**Formation energy, Young's modulus and Debye temperature of crystals that contain aluminium: calculated values**

I calculated the formation energy, Young's modulus and Debye temperature of 8 crystals that contain aluminium with PBEsol, using the unnamed code, and the values are collected below.

```
crystal           structure  formation energy (eV/atom)  Young's modulus (GPa)  elastic Debye temperature (K)
AlFe2Sn             Heusler                      −0.085                 247.97                         484.23
Al5Co                  P2/m                      −0.134                 156.30                         553.56
AlAgSiTe4               I-4                      −0.189                  48.60                         202.13
Al2GaCd3Sb3Te3           Cm                      −0.232                  55.08                         209.93
AlGaIn4As6               Cm                      −0.247                  76.97                         265.50
BaAl2           cubic Laves                      −0.261                  81.47                         316.53
MgZnAl2Ga2O8           Imm2                      −2.448                 231.21                         659.46
ScAl2InO6                R3                      −2.817                 257.01                         681.97
```

In general, where the Young's modulus is higher, the Debye temperature tends to be higher too. This does not hold for AlFe2Sn and Al5Co. With 247.97 GPa against 156.30 GPa, AlFe2Sn has the higher Young's modulus, yet its Debye temperature is lower: 484.23 K against 553.56 K. The Young's modulus ranges from 48.60 GPa for AlAgSiTe4 to 257.01 GPa for ScAl2InO6.

Calculations of this kind leave open whether all of these crystals can be made. Some have only been proposed on paper.